Comparing density of states near the Fermi level and density in crystals of three elements

Here we have 6 crystals of three elements, and for each one the table lists the density of states near the Fermi level and density, all calculated with LDA in VASP.

| crystal | DOS within 0.2 eV of the Fermi level (states/eV per atom) | density (g/cm³) |
|---|---|---|
| Ga4Sb3N (Amm2) | 0.3 | 5.956 |
| CdCuO2 (P3m1) | 0.8 | 6.647 |
| Cu2SeO (C2) | 0.4 | 6.471 |
| Nd2CuO4 (I4/mmm) | 2.7 | 8.014 |
| TiMo3N4 (P-6m2) | 0.4 | 8.491 |
| ZrTiSe4 (P-3m1) | 0.3 | 5.834 |

The 3 crystals that contain oxygen have a mean density of states near the Fermi level of 1.3 states/eV per atom, and the rest a mean of 0.3 states/eV per atom. On the whole, density and density of states near the Fermi level go up together, in the sense that crystals whose density is higher mostly have a higher density of states near the Fermi level. Not every pair fits. With 8.491 g/cm³, TiMo3N4 has a higher density than CdCuO2 (6.647 g/cm³), and still its density of states near the Fermi level of 0.4 states/eV per atom is lower than that of CdCuO2, 0.8 states/eV per atom.